15 crystals of space group R-3m listed. Their formation energy, volume per atom and density were calculated with PET-OMAD-S, run in UPET 0.3.1. Not computed: mean atomic mass. It is fixed by the formula.

```
crystal   formation energy (eV/atom)  volume per atom (Å³)  mean atomic mass (u)  density (g/cm³)
Bi2S3                         0.1496                  23.5                102.83             7.26
TiTa                          0.1363                  17.4                114.41            10.94
Zn3In2                        0.0860                  20.0                 85.16             7.09
Au5Pt3                        0.0403                  16.1                196.26            20.22
WMo3                         -0.0024                  15.4                117.92            12.69
GeSb2Te4                     -0.0261                  28.8                118.08             6.81
BaGe3                        -0.3379                  24.2                 88.81             6.09
Ta2C                         -0.5599                  13.8                124.64            15.04
Lu2HfB6                      -0.7627                  10.3                 65.92            10.62
Ti5Al2C3                     -0.8097                  12.9                 32.93             4.24
Zr2NbB6                      -0.9960                   9.7                 37.80             6.47
MgCdS2                       -1.0016                  18.6                 50.21             4.48
Sc4In3N7                     -1.1014                  11.7                 44.45             6.28
YSc3As4                      -1.4514                  20.8                 65.43             5.23
Zr3Ti2N5                     -1.9298                  10.8                 43.94             6.76
```

Largest value of density is for Au5Pt3 (20.22 g/cm³). Smallest is for Ti5Al2C3 (4.24 g/cm³). Sorting by density roughly sorts by mean atomic mass too. A higher density mostly goes with a higher mean atomic mass.

Not all pairs follow. For Lu2HfB6, density is 10.62 g/cm³ and mean atomic mass is 65.92 u. For GeSb2Te4, density is 6.81 g/cm³ and mean atomic mass is 118.08 u. So the higher density comes with the lower mean atomic mass here. Why is GeSb2Te4 less dense than Lu2HfB6, with heavier atoms? The volume per atom is 28.8 Å³ for GeSb2Te4 and 10.3 Å³ for Lu2HfB6. Density is mean atomic mass divided by volume per atom. The extra volume outweighs the extra mass. A further exception is Zr2NbB6 versus MgCdS2. Zr2NbB6 has density 6.47 g/cm³ and mean atomic mass 37.80 u. MgCdS2 has density 4.48 g/cm³ and mean atomic mass 50.21 u. The higher density goes with the lower mean atomic mass here too. Density of MgCdS2 is lower than that of Zr2NbB6. This is despite its heavier atoms. The reason is the volume per atom: 18.6 Å³ for MgCdS2, 9.7 Å³ for Zr2NbB6. Density is mean atomic mass divided by that volume. Density is almost equal for GeSb2Te4 and Zr3Ti2N5, at 6.81 g/cm³ and 6.76 g/cm³. But mean atomic mass is 118.08 u for GeSb2Te4 and 43.94 u for Zr3Ti2N5.